### Crystals that contain lithium: calculated mean nearest-neighbour distance and effective hole mass

The table below lists the calculated mean nearest-neighbour distance and effective hole mass of 11 crystals that contain lithium. All values were obtained with PBE+D3(BJ) in Quantum ESPRESSO.

<table>
<tr><th>crystal</th><th>structure</th><th>mean nearest-neighbour distance (Å)</th><th>hole mass (mₑ)</th></tr>
<tr><td>LiAlSe2</td><td>R-3m</td><td>2.5912</td><td>0.5</td></tr>
<tr><td>Li4I3Cl</td><td>P3m1</td><td>2.5668</td><td>1.1</td></tr>
<tr><td>LiBiO2</td><td>P4mm</td><td>2.0538</td><td>0.7</td></tr>
<tr><td>Li2MgO2</td><td>P-3m1</td><td>1.9456</td><td>1.3</td></tr>
<tr><td>Li2TeO3</td><td>C2/c</td><td>1.9051</td><td>2.4</td></tr>
<tr><td>LiSe2ClO2</td><td>Imm2</td><td>1.8366</td><td>1.1</td></tr>
<tr><td>LiS2ClO2</td><td>Imm2</td><td>1.7570</td><td>1.5</td></tr>
<tr><td>LiAsO3</td><td>R3m</td><td>1.7171</td><td>2.0</td></tr>
<tr><td>LiPO3</td><td>R3m</td><td>1.5625</td><td>2.4</td></tr>
<tr><td>LiPH2O2</td><td>C2/m</td><td>1.5366</td><td>3.4</td></tr>
<tr><td>LiNO3</td><td>R3m</td><td>1.4106</td><td>2.1</td></tr>
</table>

Among these crystals, LiAlSe2 has the largest mean nearest-neighbour distance at 2.5912 Å, while LiNO3 has the smallest at 1.4106 Å. In general, the effective hole mass is smaller where the mean nearest-neighbour distance is larger, although the trend is not strict. An exception is Li2TeO3: its mean nearest-neighbour distance is larger than that of LiAsO3 (1.9051 Å against 1.7171 Å), yet its effective hole mass is larger (2.4 mₑ against 2.0 mₑ).